Transverse speed of sound and elastic constant C33 of crystals that contain boron

Here we list transverse speed of sound and elastic constant C33 for 13 crystals that contain boron. The calculations used PET-OMAD-S and were run in UPET.

```
crystal     structure  transverse speed of sound (km/s)  C33 (GPa)
GaBN2            P3m1                               4.9      646.1
GaBSbP           P3m1                               3.3      232.4
Cd3Pb3B2C2      P-6m2                               1.6      105.9
YB2C2          P4/mbm                               5.4      228.3
Al5B2As7          R3m                               3.2      170.3
GaB2SbP2         P3m1                               3.8      235.2
GaInB2N4         P3m1                               3.7      612.3
AlBAs2            R3m                               3.4      206.9
LuBS3            R-3c                               2.2       69.3
AlB2           P6/mmm                               5.7      394.0
Mn2B           I4/mcm                               4.6      496.9
Ga2BAs3          P3m1                               2.9      174.8
B5Sb2P3           R3m                               4.5      303.9
```

- The transverse speed of sound is highest for AlB2 and lowest for Cd3Pb3B2C2. The values are 5.7 km/s and 1.6 km/s.
- Sorting by transverse speed of sound roughly sorts by elastic constant C33 too. Crystals with a higher transverse speed of sound mostly have a higher elastic constant C33.
- YB2C2 is an exception. Its transverse speed of sound is higher than that of GaInB2N4 (5.4 km/s against 3.7 km/s). Yet its elastic constant C33 is lower: 228.3 GPa against 612.3 GPa.